Data on electron affinity, band gap and ionisation energy for films with (11-20) faces that contain tellurium

For 11 films with (11-20) faces that contain tellurium, the electron affinity, band gap and ionisation energy were calculated with HSE06 using VASP and are given below. These calculations start from structures relaxed with PBE.

```
crystal              crystal structure                     film  electron affinity (eV)  band gap (eV)  ionisation energy (eV)
Mg2Sn2TeSeC2(11-20)                  –   8 Å, Se at the surface                   4.547           0.29                     4.8
CdGe2Te3(11-20)                      –  13 Å, Cd at the surface                   4.081           0.94                     5.0
Sn3Te2Se(11-20)                  P-3m1                    4.5 Å                   3.581           1.47                     5.1
GeTe(11-20)                        R3m                    8.4 Å                   3.916           1.15                     5.1
Al2TeC(11-20)                        –   7 Å, Te at the surface                   3.644           1.50                     5.1
HgCdTe2(11-20)                     R3m                    9.4 Å                   4.052           1.55                     5.6
BeTe(11-20)                   wurtzite                   16.0 Å                   2.771           2.94                     5.7
MgCd2Te3(11-20)                   P3m1                    7.0 Å                   3.426           2.51                     5.9
ZnCdTe2(11-20)                    P3m1                    6.7 Å                   3.299           2.69                     6.0
ZnTe(11-20)                   wurtzite                    4.4 Å                   2.653           3.51                     6.2
Li2Ga2TeSe3(11-20)                   –   8 Å, Te at the surface                   4.145           2.13                     6.3
```

Crystals with a larger band gap tend to have a higher ionisation energy as well. The trend does not hold for BeTe(11-20) and Li2Ga2TeSe3(11-20). Although the band gap of BeTe(11-20) is larger (2.94 eV versus 2.13 eV), its ionisation energy, 5.7 eV, is lower than that of Li2Ga2TeSe3(11-20), 6.3 eV. With 6.3 eV, Li2Ga2TeSe3(11-20) shows the highest ionisation energy. Mg2Sn2TeSeC2(11-20) shows the lowest, with 4.8 eV.